**On the minimum direct gap and ionisation energy of films with (11-20) faces**

In the table that follows, 9 films with (11-20) faces are listed together with their minimum direct gap and ionisation energy. These values were not measured but calculated, with HSE03 in VASP 6.6.1. The calculations started from structures that had already been relaxed with r2SCAN.

```
crystal            crystal structure   film  minimum direct gap (eV)  ionisation energy (eV)
Cd2HgTeS2(11-20)                P3m1  8.6 Å                    1.734                   5.802
AlGaPN(11-20)                   P3m1  8.7 Å                    1.350                   5.301
Hg2TeSe(11-20)                   R3m  4.6 Å                    1.720                   5.543
GeC5(11-20)                     P3m1  8.3 Å                    1.356                   5.158
Al3GaInP5(11-20)                 R3m  7.8 Å                    2.132                   5.903
AlGaIn3P5(11-20)                 R3m  6.1 Å                    1.222                   5.698
Ga5Sb2As2P(11-20)                R3m  8.2 Å                    1.709                   5.113
ScGaN2(11-20)                   P3m1  5.0 Å                    2.375                   4.867
Ge4SnTe4Se(11-20)                R3m  6.3 Å                    1.044                   5.165
```

Of all the crystals listed, Al3GaInP5(11-20) had the highest ionisation energy and ScGaN2(11-20) the lowest. Between the ionisation energy and the minimum direct gap, no clear relation could be made out for these crystals. Crystals that contain aluminium, of which there were 3, had a mean ionisation energy of 5.634 eV, compared with 5.275 eV for all others.